## Band gap and electron affinity of films that contain mercury: calculated values

This table gives calculated values of the band gap and electron affinity for 13 films that contain mercury. The calculations used PBE and were carried out in VASP 6.6.1. Structural relaxation preceded these calculations and was performed with PBEsol.

| crystal | crystal structure | film | band gap (eV) | electron affinity (eV) |
|---|---|---|---|---|
| ZnCdHgTe3(010) | Imm2 | 6.7 Å | 1.22 | 3.8 |
| ZnCd3HgTe5(010) | Cm | 9.1 Å | 1.32 | 3.8 |
| Cd4HgTe5(100) | Imm2 | 9.2 Å | 1.27 | 3.9 |
| HgTe(10-10) | wurtzite | 4.0 Å | 0.97 | 4.0 |
| HgSe(11-20) | wurtzite | 4.3 Å | 1.41 | 4.0 |
| Cd2HgTe2Se(11-20) | P3m1 | 6.7 Å | 1.20 | 4.0 |
| HgCdTe2(11-20) | – | 9 Å, Te at the surface | 0.98 | 4.1 |
| CdHg2S3(11-20) | P3m1 | 4.2 Å | 1.49 | 4.1 |
| HgCdSe2(11-20) | P3m1 | 8.7 Å | 1.13 | 4.5 |
| CdHg2Te3(010) | Imm2 | 20.7 Å | 0.37 | 4.6 |
| ZnHg4Se5(11-20) | R3m | 8.5 Å | 0.76 | 4.6 |
| Hg5Te3Se2(110) | – | 12 Å, Se at the surface | 0.24 | 4.8 |
| CdHgTeS(11-20) | – | 9 Å, S at the surface | 0.59 | 4.8 |

The band gap ranges from 0.24 eV for Hg5Te3Se2(110) to 1.49 eV for CdHg2S3(11-20). In general, the band gap tends to be smaller where the electron affinity is larger. A counterexample is provided by CdHg2S3(11-20) and ZnCdHgTe3(010). With an electron affinity of 4.1 eV, CdHg2S3(11-20) exceeds the 3.8 eV of ZnCdHgTe3(010) in this respect, yet its band gap is larger: 1.49 eV, as opposed to 1.22 eV for ZnCdHgTe3(010).